## Computed volumes per atom for a set of crystals of space group Pm-3n

This section turns to 13 crystals of space group Pm-3n, whose volumes per atom were computed with PBEsol as implemented in VASP 6.6.1 and are listed in the table that follows. The mean atomic mass requires no calculation, since it is fixed by the chemical formula alone.

| crystal | volume per atom (Å³) | mean atomic mass (u) |
|---|---|---|
| Na | 36.4 | 23 |
| Al | 16.6 | 27 |
| Fe | 10.9 | 56 |
| Nb3O | 14.7 | 74 |
| Nb3Sn | 18.2 | 99 |
| Ru | 13.8 | 101 |
| Rh | 14.0 | 103 |
| In | 26.2 | 115 |
| Sb | 26.6 | 122 |
| Ba | 59.0 | 137 |
| La | 33.9 | 139 |
| Ir | 14.7 | 192 |
| Au | 17.6 | 197 |

No clear relation between the volume per atom and the mean atomic mass emerges from these results. Of all the crystals listed, Ba shows the largest volume per atom (59.0 Å³), while the smallest volume per atom belongs to Fe (10.9 Å³).